Survey of crystals that contain selenium with respect to formation energy and band gap

For 9 crystals that contain selenium, the formation energy and band gap were calculated with PBEsol using VASP. The results are collected in the following table.

| crystal | formation energy (eV/atom) | band gap (eV) |
|---|---|---|
| Hg6Te5Se (P3m1) | -0.15 | 0.00 |
| Zn3CdTeSe2S (Cm) | -0.57 | 0.79 |
| Ge3Sn2TeSe2S2 (Cm) | -0.27 | 0.32 |
| Zn4BeCdHg2Te4Se4 (Fmm2) | -0.40 | 0.35 |
| Be4CdSe4S (Imm2) | -0.75 | 2.22 |
| PtGe4Te3Se2 (Cm) | -0.13 | 0.00 |
| Mg2Cd2SeS3 (Amm2) | -0.98 | 1.60 |
| ZnCd3Se4 (Amm2) | -0.57 | 0.52 |
| Cd3TeSeS (I4mm) | -0.38 | 0.00 |

For the 6 crystals that contain tellurium, the band gap averages 0.24 eV. The corresponding figure for the other crystals is 1.45 eV. A higher formation energy mostly goes together with a smaller band gap in this table. One departure from the trend concerns Ge3Sn2TeSe2S2 and Cd3TeSeS. With a formation energy of -0.27 eV/atom, Ge3Sn2TeSe2S2 lies above Cd3TeSeS at -0.38 eV/atom, but its band gap, 0.32 eV, is larger than that of Cd3TeSeS, 0.00 eV.